Each row of the table is one of 16 single layers, and the columns give the ionisation energy, electron affinity and band gap. All values come from calculations with PBEsol, run in GPAW 26.7.0. Structural relaxation was done beforehand with PBE+D3(BJ), and the values here were calculated on those structures.

```
crystal     ionisation energy (eV)  electron affinity (eV)  band gap (eV)
In2Te5                        5.00                    3.96           1.04
LiHf2CuSe5                    4.59                    4.28           0.31
Bi2TeSe2                      5.73                    4.60           1.13
Zr2HfSe6                      5.53                    5.18           0.35
SnO                           5.46                    2.51           2.96
ZrP2H2O6                      6.35                    2.37           3.98
PtSnSe4                       5.46                    4.70           0.76
CdMoTeO6                      7.97                    4.93           3.04
BiSbTe3                       5.11                    4.33           0.77
WMoSe2S2                      5.51                    3.79           1.72
YIO                           6.28                    2.81           3.47
Hf3Se2S4                      5.89                    5.14           0.75
InSe                          5.82                    4.21           1.61
Pt2Se3S                       4.79                    4.61           0.18
Sc2CdSe4                      5.55                    4.31           1.24
InTe                          5.50                    3.95           1.55
```

Crystals with a larger band gap mostly have a smaller electron affinity, though not in every case. CdMoTeO6 and In2Te5 go against this tendency. The band gap of CdMoTeO6 (3.04 eV) is larger than that of In2Te5 (1.04 eV), yet its electron affinity (4.93 eV) is larger than the electron affinity of In2Te5 (3.96 eV). Averaged over the 4 crystals that contain oxygen, the band gap is 3.36 eV. For the remaining crystals the mean is 0.95 eV. The largest band gap in the table belongs to ZrP2H2O6, at 3.98 eV. The smallest belongs to Pt2Se3S, at 0.18 eV.